Computed outward shift of the neighbours, maximum gap near the Fermi level and defect formation energy for point defects in crystals that contain tin

The table below lists the outward shift of the neighbours, maximum gap near the Fermi level and defect formation energy of 8 point defects in crystals that contain tin, all calculated with PBE+D3(BJ) in GPAW.

| crystal | crystal structure | defect | mean outward shift of neighbours (Å) | max. gap near the Fermi level (eV) | defect formation energy (eV) |
|---|---|---|---|---|---|
| GeSn2Se6 | C2/m | Se vacancy (next to 2 Ge and 1 Sn), cell of 26 atoms | 0.270 | 0.304 | 0.88 |
| Sn2I3Br | P3m1 | I-on-Br antisite, cell of 24 atoms | 0.068 | 1.659 | 0.27 |
| ZrHfSn2S8 | P3m1 | S vacancy (site 2 of 8), cell of 35 atoms | 0.035 | 0.638 | 1.78 |
| ZrSnSe2S2 | Pm | Zr vacancy, cell of 23 atoms | 0.022 | 0.204 | 6.56 |
| SnSeS | P3m1 | Se-on-Sn antisite (site 1 of 2), cell of 24 atoms | -0.020 | 0.638 | 1.83 |
| ZrSn2Se2S4 | P3m1 | S-on-Se antisite (next to 3 Sn), cell of 36 atoms | -0.022 | 0.512 | -0.35 |
| Sn3Se5S | P3m1 | S-on-Se antisite (site 2 of 5), cell of 36 atoms | -0.023 | 0.516 | -0.28 |
| SnS2 | CdI2 type | S-on-Sn antisite, −2.4% biaxial strain in the (0001) plane, cell of 27 atoms | -0.111 | 1.350 | 3.37 |

For these crystals, maximum gap near the Fermi level and outward shift of the neighbours do not follow each other in any clear way. At the top end of the outward shift of the neighbours range sits the Se vacancy in GeSn2Se6 with 0.270 Å, and at the bottom end sits the S-on-Sn antisite in SnS2 with -0.111 Å.